Summary of outward shift of the neighbours, maximum shift of a host atom and defect formation energy for point defects in crystals that contain tin

The table below lists the outward shift of the neighbours, maximum shift of a host atom and defect formation energy of 9 point defects in crystals that contain tin, calculated at the SevenNet-0 level with SevenNet.

```
crystal    crystal structure                                              defect  mean outward shift of neighbours (Å)  max. shift of a host atom (Å)  defect formation energy (eV)
Si3Ge5Sn2               Imm2   Ge-on-Si antisite (site 1 of 2), cell of 30 atoms                                  0.05                           0.05                          0.03
Sn                   diamond                        Sn vacancy, cell of 31 atoms                                 -0.55                           0.55                          0.90
Si3Sn                  P-4m2  Sn-on-Si antisite (next to 4 Si), cell of 32 atoms                                  0.18                           0.18                          0.65
Si4GeSn3                  Cm                 Sn-on-Ge antisite, cell of 32 atoms                                  0.14                           0.16                          0.33
GeSn5N8                F-43m   Ge-on-Sn antisite (4-fold site), cell of 28 atoms                                 -0.13                           0.13                          0.00
Al2SnPbO6                 R3          Al vacancy (site 2 of 2), cell of 39 atoms                                  0.23                           0.56                          6.72
Ba2ZrSnO6              Fm-3m                 Zr-on-Ba antisite, cell of 40 atoms                                 -0.10                           0.63                          2.54
HfGeSn2O8               Cmm2           O vacancy (site 3 of 4), cell of 23 atoms                                 -0.18                           0.77                          3.91
TiSn3O8                 C222   Ti-on-Sn antisite (site 1 of 2), cell of 36 atoms                                 -0.08                           0.10                         -3.99
```

The maximum shift of a host atom ranges from 0.05 Å for the Ge-on-Si antisite in Si3Ge5Sn2 to 0.77 Å for the O vacancy in HfGeSn2O8. Crystals whose defect formation energy is higher mostly show a larger maximum shift of a host atom as well. Compare the Ge-on-Si antisite in Si3Ge5Sn2 with the Ge-on-Sn antisite in GeSn5N8: defect formation energy 0.03 eV against 0.00 eV, maximum shift of a host atom 0.05 Å against 0.13 Å. Here the higher defect formation energy comes with a smaller maximum shift of a host atom, contrary to the tendency. Splitting the table, the 3 crystals that contain silicon give a mean maximum shift of a host atom of 0.13 Å and the others 0.46 Å. The defects carry no charge, and the energies quoted assume atoms are exchanged with the pure elements.